Calculated distance to the site's neighbours, change in volume per atom, substitution energy and maximum gap near the Fermi level of point defects in crystals that contain scandium

For 10 point defects in crystals that contain scandium, the distance to the site's neighbours, change in volume per atom, substitution energy and maximum gap near the Fermi level were calculated with r2SCAN, using VASP 6.6.1, and are collected in the table that follows.

| crystal | crystal structure | defect | mean distance to neighbours (Å) | change in volume (%) | substitution energy (eV) | max. gap near the Fermi level (eV) |
|---|---|---|---|---|---|---|
| YSc2N3 | I4/mmm | O-doped, cell of 30 atoms | 2.3621 | -0.39 | -3.047 | 0.5 |
| YScAlN3 | Cm | Ti-doped, cell of 24 atoms | 2.1946 | -1.61 | 0.806 | 0.7 |
| ScN | zinc blende | Al-doped, cell of 32 atoms | 1.9463 | -1.97 | 1.018 | 2.7 |
| ScAlInN3 | P3m1 | Zn-doped, cell of 36 atoms | 2.0081 | -1.60 | 1.177 | 1.4 |
| ScPtSb | half-Heusler | Hf-doped, cell of 48 atoms | 2.6930 | 0.08 | 1.506 | 0.8 |
| ScInN2 | P2/m | S-doped, cell of 24 atoms | 2.4997 | 5.08 | 1.907 | 1.8 |
| Sc2Ga2InN5 | R3m | Cd-doped, cell of 40 atoms | 2.3055 | 1.88 | 2.930 | 2.0 |
| ScGaCu2O4 | P-3m1 | Hg-doped, cell of 32 atoms | 2.2907 | 4.60 | 4.924 | 1.2 |
| ScAl2GaO6 | R3 | Sn-doped, cell of 40 atoms | 2.1912 | 3.54 | 6.417 | 3.2 |
| ScGa2InO6 | R3 | Ge-doped, cell of 40 atoms | 1.9976 | -0.24 | 7.164 | 3.0 |

A general tendency may be observed here: the higher the substitution energy, the larger, as a rule, the maximum gap near the Fermi level. The tendency does not hold in every case. Compare Hg-doped ScGaCu2O4 and Al-doped ScN: the former has the higher substitution energy (4.924 eV against 1.018 eV), but its maximum gap near the Fermi level is smaller (1.2 eV against 2.7 eV). If we separate the 3 crystals that contain oxygen from the rest, we find a mean maximum gap near the Fermi level of 2.5 eV for them and of 1.4 eV for the others. Among these crystals, Sn-doped ScAl2GaO6 has the largest maximum gap near the Fermi level and O-doped YSc2N3 the smallest.